### The ionisation energy and surface energy of films with (11-20) faces

This table gives calculated values of the ionisation energy and surface energy for 9 films with (11-20) faces. The calculations were carried out with r2SCAN in the unnamed code.

| crystal | crystal structure | film | ionisation energy (eV) | surface energy (J/m²) |
|---|---|---|---|---|
| GaSb(11-20) | wurtzite | 8.5 Å | 5.0 | 0.5 |
| In5Sb2P3(11-20) | R3m | 4.3 Å | 5.3 | 0.4 |
| MgBe2As2(11-20) | P-3m1 | 15.1 Å | 4.6 | 0.8 |
| InN(11-20) | wurtzite | 3.6 Å | 5.6 | 1.3 |
| MgZnSeS(11-20) | P3m1 | 8.1 Å | 6.4 | 0.4 |
| ZrZnN2(11-20) | P3m1 | 4.9 Å | 4.3 | 1.7 |
| TiSiC2(11-20) | P3m1 | 4.8 Å | 4.2 | 2.3 |
| ZnCdSe2(11-20) | R3m | 6.2 Å | 5.9 | 0.4 |
| CuScO2(11-20) | P6_3/mmc | 8.0 Å | 4.2 | 1.2 |

Averaged over the 3 crystals that contain zinc, the ionisation energy is 5.5 eV. For the remaining crystals the mean is 4.8 eV. A higher ionisation energy usually goes together with a lower surface energy in this table. A case that does not fit is that of InN(11-20) and GaSb(11-20). The ionisation energy is 5.6 eV for InN(11-20) and 5.0 eV for GaSb(11-20), and the surface energy is 1.3 J/m² and 0.5 J/m², so the crystal with the higher ionisation energy here has the higher surface energy.